Calculated outward shift of the neighbours, maximum shift of a host atom and defect formation energy of aluminium vacancies in crystals that contain aluminium

Calculations with PBEsol in VASP 6.6.1 yield the outward shift of the neighbours, maximum shift of a host atom and defect formation energy of 13 aluminium vacancies in crystals that contain aluminium, which the table collects.

```
crystal	crystal structure	defect	mean outward shift of neighbours (Å)	max. shift of a host atom (Å)	defect formation energy (eV)
Al3Cu2Ag	P2/m	Al vacancy (next to 4 Ag, 6 Al and 2 Cu), cell of 35 atoms	-0.033	0.067	0.61
Al	P6_3/mmc	Al vacancy (site 1 of 2), cell of 47 atoms	-0.052	0.055	0.63
AlIn2Sb3	I-4m2	Al vacancy, cell of 29 atoms	-0.374	0.383	2.28
AlIn2Sb2N	P3m1	Al vacancy, cell of 23 atoms	0.043	0.428	2.62
Al4RuOs	C2/m	Al vacancy (next to 9 Al, 3 Os and 2 Ru), cell of 35 atoms	-0.036	0.250	3.06
Al2CuAgSe4	I-4	Al vacancy (site 1 of 2), cell of 31 atoms	-0.181	0.262	3.47
AlAs	I-4m2	Al vacancy, −1% biaxial strain in the (001) plane, cell of 31 atoms	-0.247	0.280	4.06
TiAlRu2	Heusler	Al vacancy, cell of 31 atoms	-0.018	0.018	5.06
AlN	rock salt	Al vacancy, +0.8% biaxial strain in the (111) plane, cell of 31 atoms	0.090	0.090	5.10
LiAlBr4	Cmmm	Al vacancy, cell of 47 atoms	0.029	0.531	6.53
Al3Ga2InN6	P3m1	Al vacancy (site 3 of 3), cell of 35 atoms	0.299	0.323	9.03
AlGaIn2N4	I-4	Al vacancy, cell of 31 atoms	0.255	0.255	9.55
KAlSiO4	P6_3	Al vacancy, cell of 41 atoms	0.284	0.404	13.35
```

No crystal here exceeds the Al vacancy in Al3Ga2InN6 in outward shift of the neighbours, and none falls below the Al vacancy in AlIn2Sb3. The outward shift of the neighbours and the defect formation energy mostly rise together: crystals with a larger outward shift of the neighbours usually show a higher defect formation energy. The tendency does not hold for the Al vacancy in Al3Cu2Ag and the Al vacancy in AlAs. Although the Al vacancy in Al3Cu2Ag has a larger outward shift of the neighbours (-0.033 Å, compared with -0.247 Å), its defect formation energy is lower: 0.61 eV against 4.06 eV. The tendency also fails for the Al vacancy in AlIn2Sb2N and the Al vacancy in Al2CuAgSe4. Of the two, the Al vacancy in AlIn2Sb2N has the larger outward shift of the neighbours, at 0.043 Å against -0.181 Å, while its defect formation energy (2.62 eV) is lower than that of the Al vacancy in Al2CuAgSe4 (3.47 eV). The mean outward shift of the neighbours is 0.172 Å for the 4 crystals that contain nitrogen and -0.070 Å for the others.